The maximum shift of a host atom and density of states near the Fermi level of point defects in crystals that contain titanium

This table gives the maximum shift of a host atom and density of states near the Fermi level for 16 point defects in crystals that contain titanium. The values come from calculations with PBEsol, done in the unnamed code.

```
crystal	crystal structure	defect	max. shift of a host atom (Å)	DOS within 0.4 eV of the Fermi level (states/eV per atom)
Ti5Ru4W	P4/mmm	Ti-on-W antisite, cell of 40 atoms	0.02	0.515
TiB	Pnma	H interstitial, cell of 33 atoms	0.04	0.494
HfTi2CN2	I4/mmm	Hf-on-Ti antisite, cell of 30 atoms	0.06	0.338
TiCrC2	R-3m	Cr vacancy, cell of 27 atoms	0.06	0.494
TiSe	Pnma	Se vacancy, cell of 31 atoms	0.07	0.670
HfTiSi2Ge2	F222	Si vacancy, cell of 35 atoms	0.07	0.441
Ti3W3C5	Cm	C vacancy (site 2 of 3), cell of 32 atoms	0.07	0.371
ZrHfTi2N2	Cmmm	Hf vacancy, cell of 23 atoms	0.08	0.608
TiTaNb2C4	P4mm	C vacancy (next to 5 Nb and 1 Ti), cell of 31 atoms	0.09	0.337
TiO	P-62m	O interstitial, cell of 37 atoms	0.09	0.168
Ti2CN	R-3m	Ti vacancy, cell of 27 atoms	0.09	0.218
TiN	I4/mmm	N vacancy, +0.75% biaxial strain in the (001) plane, cell of 53 atoms	0.10	0.425
ZrHf2TiC2N2	P4/mmm	C vacancy, cell of 31 atoms	0.11	0.287
Ti2SiGe	Pm	Si vacancy (site 4 of 4), cell of 31 atoms	0.14	0.671
Ti6Ga2C	P4/mmm	Ti vacancy (12-fold site), cell of 35 atoms	0.21	0.973
HfTi2WO8	Pmm2	Ti vacancy (site 2 of 2), cell of 23 atoms	0.72	0.003
```

The density of states near the Fermi level is highest for the Ti vacancy in Ti6Ga2C, with 0.973 states/eV per atom. It is lowest for the Ti vacancy in HfTi2WO8, with 0.003 states/eV per atom. The data give no clear trend between the maximum shift of a host atom and the density of states near the Fermi level.